# Crystals of space group R-3m: band gaps

The table lists the band gaps of 18 crystals of space group R-3m, calculated with HSEsol in the unnamed plane-wave code. The calculations were performed on structures relaxed beforehand with PBEsol. Unlike the other columns, the mean atomic mass is determined by the formula alone and was not calculated.

```
crystal   mean atomic mass (u)  band gap (eV)
LiAlO2                    16.5           8.27
Mg3Zn2O5                  28.4           4.64
NaCoO2                    28.5           3.97
MgZnO2                    30.4           4.01
Sc3GaN4                   32.6           1.48
Si4Ge                     37.0           1.04
K4ZnP2                    40.5           1.62
InAlN2                    42.5           3.10
Y3AlN4                    43.7           1.22
ZrHfO4                    55.6           5.07
K4PbP2                    60.8           0.00
AlCuSe2                   62.1           1.80
InAgO2                    63.7           1.55
ZnPbS2                    84.2           0.50
Y4Se3                     84.6           0.00
Cd6As3P                   93.0           0.00
Sn6As3P                   96.8           0.00
ZnPbTe2                  131.9           0.00
```

The mean band gap is 4.58 eV for the 6 crystals that contain oxygen and 0.90 eV for all other crystals in the table. Mean atomic mass and band gap are negatively correlated in this set: crystals whose mean atomic mass is higher mostly have a smaller band gap. ZrHfO4 and Sc3GaN4 run counter to this tendency. With 55.6 u, ZrHfO4 has a higher mean atomic mass than Sc3GaN4 with 32.6 u, but a larger band gap: 5.07 eV compared with 1.48 eV. The comparison of AlCuSe2 with Si4Ge also departs from the trend. Although the mean atomic mass of AlCuSe2 is higher (62.1 u compared with 37.0 u), its band gap of 1.80 eV is larger than the 1.04 eV found for Si4Ge.